We report here the minimum optical phonon frequency, density of states near the Fermi level and maximum zone-centre phonon frequency without LO shift of 11 crystals of three elements, each calculated with PBEsol in VASP.

| crystal | min. optical phonon at Γ (cm⁻¹) | DOS within 0.2 eV of the Fermi level (states/eV per atom) | max. phonon at Γ, no LO shift (cm⁻¹) |
|---|---|---|---|
| CuSbSe2 (R-3m) | 46.0 | 0.241 | 168.1 |
| LaAl2Ag (P4/nmm) | -47.4 | 0.437 | 243.3 |
| AlIn2Bi3 (P3m1) | 16.0 | 0.069 | 269.7 |
| CdCuSi (P6_3/mmc) | -49.1 | 0.387 | 310.8 |
| HfCo2Si (P4/mmm) | 121.5 | 0.706 | 356.0 |
| CuGeP2 (I-42d) | 98.2 | 0.485 | 356.9 |
| PtSnS4 (P2/m) | 52.0 | 0.110 | 372.2 |
| LaAl3Ag2 (P6/mmm) | 94.8 | 0.300 | 382.5 |
| TiMoP2 (Imm2) | 204.4 | 0.215 | 423.3 |
| Al3CuRu (I4mm) | 139.3 | 0.284 | 430.6 |
| LiAl2Pt (Heusler) | 196.7 | 0.240 | 431.1 |

Of all entries, HfCo2Si has the highest density of states near the Fermi level (0.706 states/eV per atom) and AlIn2Bi3 the lowest (0.069 states/eV per atom). No clear relation between maximum zone-centre phonon frequency without LO shift and density of states near the Fermi level is apparent in this table.

Imaginary frequencies appear in the table as negative values. Their presence shows that the structure is dynamically unstable in the form considered.